Crystals that contain calcium: birefringence, maximum zone-centre phonon frequency without LO shift, refractive index and density

I ran r2SCAN+D3(BJ)-ATM calculations in the unnamed code for 13 crystals that contain calcium, and the table collects their birefringence, maximum zone-centre phonon frequency without LO shift, refractive index and density.

```
crystal    structure  birefringence, extraordinary less ordinary index  max. phonon at Γ, no LO shift (cm⁻¹)  long-wavelength refractive index  density (g/cm³)
Ca2H3NO6       P-62m                                           −0.1058                                  3837                             1.687              2.8
CaTe       rock salt                                            0.0000                                   164                             2.437              4.4
CaCO3           R-3c                                           −0.1721                                  1447                             1.623              2.7
CaTiO3          P4mm                                           −0.1029                                   660                             2.244              3.9
CaAlAsO       P6_3mc                                           −0.3764                                   802                             2.407              3.6
CaSe       rock salt                                            0.0000                                   186                             2.261              3.8
SrCa2As2       P-3m1                                            0.0811                                   223                             2.539              3.5
CaGaAsO       P6_3mc                                           −0.5662                                   647                             2.624              4.5
CaO        rock salt                                            0.0000                                   290                             1.878              3.4
CaZnC2O6         R-3                                           −0.2002                                  1430                             1.706              3.5
Ca2PH3O6       P-62m                                           −0.0081                                  3875                             1.733              2.8
CaCl2           R-3m                                           −0.0665                                   237                             1.635              2.2
SrCaTi2O6      I-42m                                            0.0114                                   838                             2.376              4.6
```

Crystals with a higher density mostly have a higher refractive index as well, though not in every case. One exception is CaTiO3: its density is higher than that of SrCa2As2 (3.9 g/cm³ against 3.5 g/cm³), yet its refractive index is lower (2.244 against 2.539). I also found SrCaTi2O6 and CaTe going against it. With 4.6 g/cm³ against 4.4 g/cm³, SrCaTi2O6 has a higher density than CaTe, while its refractive index of 2.376 is lower than that of CaTe, which is 2.437. Of all entries, SrCaTi2O6 has the highest density, at 4.6 g/cm³, and CaCl2 has the lowest, at 2.2 g/cm³.